Computed gap between filled and empty levels and change in volume per atom across arsenic-doped crystals

The table below lists the calculated gap between filled and empty levels and change in volume per atom of 10 arsenic-doped crystals. All values were obtained with PBEsol in VASP 6.6.1.

| crystal | crystal structure | defect | gap between filled and empty levels (eV) | change in volume (%) |
|---|---|---|---|---|
| GaAlN2 | Pmn2_1 | As-doped, cell of 32 atoms | 2.02 | 4.931 |
| AlN | zinc blende | As-doped, cell of 32 atoms | 1.35 | 5.359 |
| Al2In2SbP3 | Pm | As-doped, cell of 32 atoms | 0.67 | 0.739 |
| Al4GaSb3P2 | R3m | As-doped, cell of 30 atoms | 0.24 | 0.721 |
| NbP | I4_1md | As-doped, cell of 36 atoms | 0.05 | 0.568 |
| ZnS | P6_3mc | As-doped, cell of 48 atoms | 0.00 | 0.621 |
| ZnCd2HgSe3S | Pm | As-doped, cell of 32 atoms | 0.00 | −0.341 |
| Be5SO4 | R3m | As-doped, cell of 40 atoms | 0.00 | 0.247 |
| Si | diamond | As-doped, cell of 54 atoms | 0.00 | −0.005 |
| Zn5CdS6 | P3m1 | As-doped, cell of 36 atoms | 0.00 | 0.591 |

There is a general tendency for the gap between filled and empty levels to be larger in crystals whose change in volume per atom is larger. An exception is found in As-doped ZnS and As-doped NbP. The change in volume per atom is 0.621 % for As-doped ZnS and 0.568 % for As-doped NbP, so As-doped ZnS has the larger change in volume per atom, while its gap between filled and empty levels, 0.00 eV, is smaller than that of As-doped NbP, 0.05 eV. Averaged over the 4 crystals that contain aluminium, the gap between filled and empty levels is 1.07 eV. For the remaining crystals the average is 0.01 eV.